Listed here are 9 crystals that contain cadmium with their densities of states near the Fermi level, calculated with SCAN in VASP. The crystal structures had been relaxed beforehand with PBE. The mean atomic mass needs no calculation. It follows from the formula.

```
crystal              DOS within 0.2 eV of the Fermi level (states/eV per atom)  mean atomic mass (u)
CdCoO2 (P4/mmm)                                                          0.098                 50.84
In2CdGeO6 (P-6m2)                                                        0.083                 51.07
CdPbH4 (P4/mmm)                                                          0.085                 53.94
CdSnO2 (P4/mmm)                                                          0.103                 65.78
Rb2HfCdSe4 (P-6m2)                                                       0.513                 97.22
Cd2PbP2 (P-4m2)                                                          0.380                 98.79
Cd3Pb3B2C2 (P-6m2)                                                       0.386                100.45
Cd2AgAuSb2 (R3m)                                                         0.270                128.86
CdHg3Te2S2 (P4/mmm)                                                      0.488                129.19
```

Of all entries, Rb2HfCdSe4 has the highest density of states near the Fermi level (0.513 states/eV per atom). In2CdGeO6 has the lowest (0.083 states/eV per atom). The mean atomic mass tends to be higher in crystals whose density of states near the Fermi level is higher. An exception is Rb2HfCdSe4. Its density of states near the Fermi level is higher than that of Cd2AgAuSb2 (0.513 states/eV per atom against 0.270 states/eV per atom), but its mean atomic mass is lower: 97.22 u against 128.86 u. The mean density of states near the Fermi level is 0.095 states/eV per atom over the 3 crystals that contain oxygen and 0.354 states/eV per atom over the remaining ones.